# A table of crystals of space group Cm with their mean nearest-neighbour distance and band gap

The table below lists the mean nearest-neighbour distance and band gap of 7 crystals of space group Cm, as calculated with PBEsol in VASP 6.6.1.

| crystal | mean nearest-neighbour distance (Å) | band gap (eV) |
|---|---|---|
| Mg3In2GeO8 | 1.95 | 1.82 |
| ScGa2In3P6 | 2.43 | 0.95 |
| Ta2Nb4S15 | 2.38 | 0.26 |
| AlGa2InSbAs3 | 2.50 | 0.00 |
| Al2GaSb3As4P2 | 2.49 | 0.00 |
| Ga5SbAs2P4 | 2.39 | 0.00 |
| Ge9Pb | 2.49 | 0.00 |

A larger mean nearest-neighbour distance is generally accompanied by a smaller band gap in this table. One exception is ScGa2In3P6. Its mean nearest-neighbour distance of 2.43 Å exceeds the 2.38 Å of Ta2Nb4S15, while its band gap, at 0.95 eV, is larger than that of Ta2Nb4S15, at 0.26 eV. The mean nearest-neighbour distance ranges from 1.95 Å for Mg3In2GeO8 to 2.50 Å for AlGa2InSbAs3.